Minimum direct gaps for a set of crystals that contain sodium

For this exercise we took 7 crystals that contain sodium and calculated their minimum direct gaps with revPBE+D3(BJ), using Quantum ESPRESSO. The results are in the table. Before these calculations, the crystal structures had been relaxed with PBE. We did not calculate the mean atomic mass. It came straight from the formula of each crystal.

```
crystal           mean atomic mass (u)  minimum direct gap (eV)
NaBe2BO3F2 (R32)                  15.3                     6.01
KNaZn2F6 (Fm-3m)                  30.7                     3.69
NaAsSeS (R3m)                     52.2                     1.61
NaBiSeS (R3m)                     85.8                     1.54
NaPSeS (R3m)                      41.2                     1.21
NaMgSb (P4/nmm)                   56.4                     1.20
NaSbSeS (R3m)                     63.9                     1.19
```

As a rule, a larger minimum direct gap went along with a lower mean atomic mass in this table. The rule was a tendency, and it had exceptions. The trend breaks for NaBiSeS and NaMgSb. Although the minimum direct gap of NaBiSeS is larger (1.54 eV, compared with 1.20 eV for NaMgSb), the mean atomic mass of NaBiSeS is higher (85.8 u, compared with 56.4 u).